Notes on distance to the site's neighbours and change in volume per atom of point defects in crystals that contain tungsten

For 10 point defects in crystals that contain tungsten I calculated the distance to the site's neighbours and change in volume per atom with SevenNet-l3i5, using SevenNet 0.13.0. The results are in the table.

```json
[
  {"crystal": "Al4CuW", "crystal structure": "Cmme", "defect": "Fe-doped, cell of 36 atoms", "mean distance to neighbours (Å)": 2.53, "change in volume (%)": -0.6},
  {"crystal": "Zr3TiWC5", "crystal structure": "R3m", "defect": "11.1% Hf", "mean distance to neighbours (Å)": 2.31, "change in volume (%)": -0.3},
  {"crystal": "Ti3WSi8", "crystal structure": "Amm2", "defect": "Al-doped, cell of 48 atoms", "mean distance to neighbours (Å)": 2.65, "change in volume (%)": 0.2},
  {"crystal": "MgWO4", "crystal structure": "P2/c", "defect": "Te-doped, cell of 24 atoms", "mean distance to neighbours (Å)": 1.98, "change in volume (%)": 0.2},
  {"crystal": "W3Si4Ge2", "crystal structure": "C2/m", "defect": "Al-doped, cell of 27 atoms", "mean distance to neighbours (Å)": 2.68, "change in volume (%)": 0.5},
  {"crystal": "Li2HfWO6", "crystal structure": "R3", "defect": "Zn-doped, cell of 40 atoms", "mean distance to neighbours (Å)": 1.99, "change in volume (%)": 1.0},
  {"crystal": "BaWO4", "crystal structure": "I4_1/a", "defect": "Cl-doped, cell of 24 atoms", "mean distance to neighbours (Å)": 2.43, "change in volume (%)": 3.4},
  {"crystal": "TiTa3W2N6", "crystal structure": "P3m1", "defect": "16.7% P", "mean distance to neighbours (Å)": 2.50, "change in volume (%)": 4.4},
  {"crystal": "WMoB4", "crystal structure": "R3m", "defect": "Se-doped, cell of 24 atoms", "mean distance to neighbours (Å)": 2.02, "change in volume (%)": 4.9},
  {"crystal": "WMo7N8", "crystal structure": "P-6m2", "defect": "4.76% Bi", "mean distance to neighbours (Å)": 2.78, "change in volume (%)": 5.8}
]
```

I see no clear relation between distance to the site's neighbours and change in volume per atom in this table. The distance to the site's neighbours is almost equal for Fe-doped Al4CuW and TiTa3W2N6 with 16.7% P, 2.53 Å against 2.50 Å, yet the change in volume per atom differs clearly, −0.6 % against 4.4 %. I get the largest change in volume per atom for WMo7N8 with 4.76% Bi, at 5.8 %, and the smallest change in volume per atom for Fe-doped Al4CuW, at −0.6 %.